Density of states near the Fermi level and change in volume per atom in point defects in crystals that contain carbon

The density of states near the Fermi level and change in volume per atom of 17 point defects in crystals that contain carbon were calculated with PBE, using VASP 6.6.1, and are collected in the table.

| crystal | crystal structure | defect | DOS within 0.4 eV of the Fermi level (states/eV per atom) | change in volume (%) |
|---|---|---|---|---|
| Zr3CN | R3c | 25% S | 0.548 | 3.4 |
| Zr2CN | P4/mmm | S-doped, cell of 32 atoms | 0.262 | 2.8 |
| Ta2Nb3CN4 | P3m1 | Si-doped, cell of 40 atoms | 0.318 | 2.5 |
| HfC | rock salt | Cl-doped, cell of 32 atoms | 0.202 | 2.5 |
| Hf5Al2C3 | R-3m | 16.7% B | 0.363 | 1.3 |
| MoSiC2 | P-4m2 | Sb-doped, cell of 32 atoms | 0.604 | 1.1 |
| HfNbC2 | R-3m | B-doped, cell of 28 atoms | 0.307 | 0.7 |
| TiNbC2 | R-3m | B-doped, cell of 28 atoms | 0.315 | 0.7 |
| SiC | Pmm2 | Ga-doped, +2.4% biaxial strain in the (010) plane, cell of 32 atoms | 0.102 | 0.1 |
| V2AlC | P6_3/mmc | 12.5% Zn | 0.574 | 0.0 |
| HfMoC | P3m1 | O-doped, cell of 27 atoms | 0.527 | 0.0 |
| GeSn2C | R3m | 14.3% P | 0.205 | -0.3 |
| TaNb2C3 | P-3m1 | W-doped, cell of 24 atoms | 0.349 | -0.6 |
| Ti3Nb2C2N3 | R3m | 25% W | 0.393 | -0.7 |
| Ta5NbC6 | P2/m | Ti-doped, cell of 24 atoms | 0.323 | -0.7 |
| HfTaNbC3 | P-3m1 | Ti-doped, cell of 36 atoms | 0.282 | -1.0 |
| TaSiC2 | P3m1 | 12.5% N, +4.5% biaxial strain in the (0001) plane | 0.305 | -1.5 |

In this set, density of states near the Fermi level and change in volume per atom do not appear to be related in any clear way. The lowest density of states near the Fermi level in the table is that of Ga-doped SiC (0.102 states/eV per atom), and the highest density of states near the Fermi level is that of Sb-doped MoSiC2 (0.604 states/eV per atom). Si-doped Ta2Nb3CN4 (0.318 states/eV per atom) and Ti-doped Ta5NbC6 (0.323 states/eV per atom) are nearly matched in density of states near the Fermi level. Their change in volume per atom, by contrast, is 2.5 % and -0.7 %, respectively.